**Computed mean nearest-neighbour distance and surface energy of films that contain oxygen**

The mean nearest-neighbour distance and surface energy shown here for 10 films that contain oxygen were obtained by calculation, with PET-OMAD-S+D3(BJ) as the method and UPET as the program.

```json
[
  {"crystal": "Mg3ZnO4(11-20)", "crystal structure": "R-3m", "film": "4.5 Å", "mean nearest-neighbour distance (Å)": 2.0332, "surface energy (J/m²)": 2.7},
  {"crystal": "MgSnO3(0001)", "crystal structure": "R-3", "film": "18.8 Å", "mean nearest-neighbour distance (Å)": 2.0105, "surface energy (J/m²)": 1.4},
  {"crystal": "CuScO2(11-20)", "crystal structure": "R-3m", "film": "8.0 Å", "mean nearest-neighbour distance (Å)": 1.8601, "surface energy (J/m²)": 1.5},
  {"crystal": "TaAlO4(110)", "crystal structure": "C2/m", "film": "7.2 Å", "mean nearest-neighbour distance (Å)": 1.7915, "surface energy (J/m²)": 1.2},
  {"crystal": "Cu2O(111)", "crystal structure": "Pn-3m", "film": "4.9 Å", "mean nearest-neighbour distance (Å)": 1.8206, "surface energy (J/m²)": 1.3},
  {"crystal": "TaVO5(010)", "crystal structure": "P2_1/m", "film": "9.3 Å", "mean nearest-neighbour distance (Å)": 1.7861, "surface energy (J/m²)": 1.0},
  {"crystal": "GaInO3(11-20)", "crystal structure": "R3c", "film": "10.5 Å", "mean nearest-neighbour distance (Å)": 1.9478, "surface energy (J/m²)": 1.6},
  {"crystal": "Mg3Zn2HgO6(100)", "crystal structure": "C2", "film": "9.8 Å", "mean nearest-neighbour distance (Å)": 1.9421, "surface energy (J/m²)": 1.5},
  {"crystal": "GeO2(0001)", "crystal structure": "P3_121", "film": "11.2 Å", "mean nearest-neighbour distance (Å)": 1.7465, "surface energy (J/m²)": 1.2},
  {"crystal": "MgZn3O4(010)", "crystal structure": "Cm", "film": "8.2 Å", "mean nearest-neighbour distance (Å)": 1.9131, "surface energy (J/m²)": 1.5}
]
```

As a rule, though not a strict one, the crystals with a larger mean nearest-neighbour distance are also those with a higher surface energy. One exception is MgSnO3(0001) compared with CuScO2(11-20). Although the mean nearest-neighbour distance of MgSnO3(0001) is larger, at 2.0105 Å against 1.8601 Å, its surface energy of 1.4 J/m² is lower than the 1.5 J/m² of CuScO2(11-20). Of all the crystals listed, Mg3ZnO4(11-20) has the largest mean nearest-neighbour distance (2.0332 Å) and GeO2(0001) the smallest (1.7465 Å).